Here are calculated values for 9 films that contain sulfur, covering band gap, ionisation energy and electron affinity, obtained with LDA using VASP. The crystal structures were relaxed beforehand with PBEsol.

```
crystal             crystal structure                     film  band gap (eV)  ionisation energy (eV)  electron affinity (eV)
SrCu2S2(101)                   I4/mmm                   10.7 Å           0.63                     4.7                     4.1
Y2SO2(11-20)                    P-3m1                    5.6 Å           1.97                     4.4                     2.5
Rb2K3Bi5S10(11-20)                  –  10 Å, Rb at the surface           1.16                     4.4                     3.2
Pb2SeS(100)                    Pmn2_1                    4.3 Å           1.51                     5.0                     3.5
GePbSeS(100)                   Pmn2_1                    8.0 Å           0.81                     4.9                     4.0
LiGaS2(010)                    Pna2_1                    3.9 Å           2.99                     6.7                     3.7
Ge3TeSeS(11-20)                  P3m1                    7.9 Å           0.67                     5.0                     4.3
SiS2(110)                       I-42d                   11.7 Å           2.36                     6.9                     4.5
KBiS2(11-20)                        –   10 Å, K at the surface           1.13                     4.6                     3.5
```

As a rough rule in this table, the electron affinity is larger for crystals whose ionisation energy is higher, although not every pair follows it. The trend breaks for Pb2SeS(100) relative to SrCu2S2(101), where a higher ionisation energy (5.0 eV rather than 4.7 eV) comes with an electron affinity that is smaller, namely 3.5 eV rather than 4.1 eV. Of all the entries, SiS2(110) shows the largest electron affinity (4.5 eV) and Y2SO2(11-20) the smallest (2.5 eV).